Point defects in crystals that contain oxygen: maximum gap near the Fermi level and change in volume per atom

Using the unnamed code, the maximum gap near the Fermi level and change in volume per atom were calculated at the PBEsol level for 10 point defects in crystals that contain oxygen, and the values are summarised in the following table.

```
crystal,crystal structure,defect,max. gap near the Fermi level (eV),change in volume (%)
BaWO4,I4_1/a,12.5% Se,3.051,15.441
Sr2HfTiO6,I4/m,"Nb-doped, cell of 40 atoms",2.647,-0.521
BaTiO3,Amm2,25% Lu,2.245,-2.751
MgO,rock salt,3.7% Au,1.683,2.008
Ba2CuO2F,R-3m,"Mg-doped, cell of 42 atoms",1.405,0.664
MgZn3O4,P-4m2,"F-doped, cell of 32 atoms",1.026,1.910
Ga4SiSnO10,Amm2,10% N,0.976,1.466
Bi2SeO2,I4/mmm,"Pd-doped, cell of 25 atoms",0.904,3.256
ZnGaNO,Pca2_1,"As-doped, cell of 32 atoms",0.864,4.570
ScInCdO4,R3m,"N-doped, cell of 28 atoms",0.669,0.702
```

BaWO4 with 12.5% Se shows the largest maximum gap near the Fermi level (3.051 eV) and N-doped ScInCdO4 the smallest (0.669 eV). The data show no consistent trend linking the maximum gap near the Fermi level to the change in volume per atom. Separating the table into the 3 crystals that contain barium and the others gives mean maximum gaps near the Fermi level of 2.234 eV and 1.253 eV respectively.